This table covers 12 point defects in crystals that contain lanthanum. For each crystal it gives distance to the site's neighbours and change in volume per atom. The values come from PET-OMat-S calculations run in UPET 0.3.1.

| crystal | crystal structure | defect | mean distance to neighbours (Å) | change in volume (%) |
|---|---|---|---|---|
| LaCuSO | P4/nmm | Te-doped, cell of 32 atoms | 2.68 | 2.73 |
| LaPO4 | I4_1/amd | Cl-doped, cell of 36 atoms | 2.08 | 2.67 |
| LaNi2P2 | I4/mmm | Zn-doped, cell of 25 atoms | 2.40 | 2.62 |
| Ba2LaTaO6 | R-3 | 16.7% N | 2.05 | 1.84 |
| LaCoCuSi2 | I-4m2 | Mn-doped, cell of 25 atoms | 2.47 | 1.14 |
| LaCu4Pd | R3m | Au-doped, cell of 24 atoms | 2.86 | 0.90 |
| LaVO4 | P2_1/c | Ti-doped, cell of 24 atoms | 1.82 | 0.83 |
| LaMn2Ge2 | I4/mmm | Al-doped, cell of 25 atoms | 2.47 | 0.48 |
| La2AlGaO6 | R-3 | Sr-doped, cell of 30 atoms | 2.53 | 0.18 |
| LaNbO4 | I4_1/a | 12.5% Hf | 1.98 | 0.14 |
| LaGa2Pt3 | P6/mmm | 8.33% Al | 2.58 | -0.10 |
| LaNi2As2 | P4/nmm | 25% Si | 2.41 | -1.21 |

Knowing the change in volume per atom of a crystal in this table says little about its distance to the site's neighbours. For Te-doped LaCuSO, the change in volume per atom is 2.73 %. No other crystal in the table reaches this value. At the other end, LaNi2As2 with 25% Si has the smallest change in volume per atom, -1.21 %.